Here we look at 8 crystals that contain copper. Their longitudinal speed of sound, bulk modulus and volume per atom were calculated in MACE with MACE-MPA-0, and the table below shows the results.

| crystal | structure | longitudinal speed of sound (km/s) | bulk modulus (GPa) | volume per atom (Å³) |
|---|---|---|---|---|
| RbCuAgBr4 | P4/nmm | 2.78 | 16.61 | 36.01 |
| NiCu3Ir4 | P2 | 4.76 | 240.68 | 13.23 |
| Cu4AgSn | C2 | 4.01 | 109.21 | 14.63 |
| NbCu3S4 | P-43m | 4.25 | 40.08 | 21.35 |
| Ba2LaInCu2O7 | Pmm2 | 4.83 | 89.04 | 15.40 |
| Co3Cu | Cmmm | 5.97 | 196.67 | 11.17 |
| FeCu7 | Fm-3m | 4.74 | 132.57 | 12.12 |
| TiAlCoCu | Pmmm | 5.97 | 148.88 | 13.00 |

Crystals with a higher longitudinal speed of sound tend to have a smaller volume per atom. You can see an exception in Ba2LaInCu2O7 and FeCu7: Ba2LaInCu2O7 has the higher longitudinal speed of sound of the two, 4.83 km/s compared with 4.74 km/s, and still its volume per atom (15.40 Å³) is larger than that of FeCu7 (12.12 Å³).